Each row gives one of 6 crystals that contain gold. The columns hold the elastic constant C12, elastic constant C13, elastic constant C11 and elastic constant C33, as calculated with optPBE-vdW in VASP 6.6.1.

```
crystal             C12 (GPa)  C13 (GPa)  C11 (GPa)  C33 (GPa)
Zn2AlAuTe4 (I-42m)       35.8       36.4      60.94      60.14
AlAuTe2 (I-42d)          40.0       40.7      63.01      60.23
InAg2Au (P4/mmm)         85.2       70.0      97.81      97.26
InAuPd2 (P4/mmm)         99.4      111.1     180.76     176.64
InCu2Au (P4/mmm)         78.9       97.7     141.75     112.72
InNi2Au (P4/mmm)         97.5      116.0     201.04     169.45
```

The elastic constant C33 ranges from 60.14 GPa for Zn2AlAuTe4 to 176.64 GPa for InAuPd2. Sorting by elastic constant C12 roughly sorts by elastic constant C33 in the same direction. The match is not exact. InAg2Au and InCu2Au do not fit the tendency. The elastic constant C12 is 85.2 GPa for InAg2Au and 78.9 GPa for InCu2Au. The elastic constant C33 is 97.26 GPa for InAg2Au and 112.72 GPa for InCu2Au, so the elastic constant C33 of InAg2Au is lower.